**Crystals that contain oxygen and their minimum direct gaps**

For 12 crystals that contain oxygen, this entry gives minimum direct gaps as obtained from LDA calculations in CP2K. All structures were first relaxed with PBEsol. Unlike the other columns, the mean atomic mass requires no calculation beyond the formula.

| crystal | structure | mean atomic mass (u) | minimum direct gap (eV) |
|---|---|---|---|
| MgCdSn2O6 | Pmn2_1 | 47.01 | 1.41 |
| TiO2 | Pbca | 26.62 | 2.22 |
| Sc2O3 | R-3c | 27.58 | 4.19 |
| Zn6CdO7 | Imm2 | 44.05 | 0.33 |
| NaYGe2O6 | P4/mmm | 35.31 | 1.81 |
| ScAl2InO6 | R3 | 30.97 | 3.43 |
| YScO3 | R3c | 36.37 | 4.50 |
| Ti2CO2 | I-4m2 | 27.95 | 0.80 |
| ZnGeO3 | R-3 | 37.20 | 2.46 |
| KScZr2O6 | P4/mmm | 36.25 | 1.95 |
| La3YO6 | Pm | 60.16 | 3.85 |
| ZrO2 | rutile | 41.07 | 3.44 |

In this set, the mean atomic mass does not follow the minimum direct gap in any recognizable way. In this set the minimum direct gap is largest for YScO3 (4.50 eV) and smallest for Zn6CdO7 (0.33 eV). Among the 4 crystals that contain scandium, the minimum direct gap averages 3.52 eV. The remaining crystals average 2.04 eV.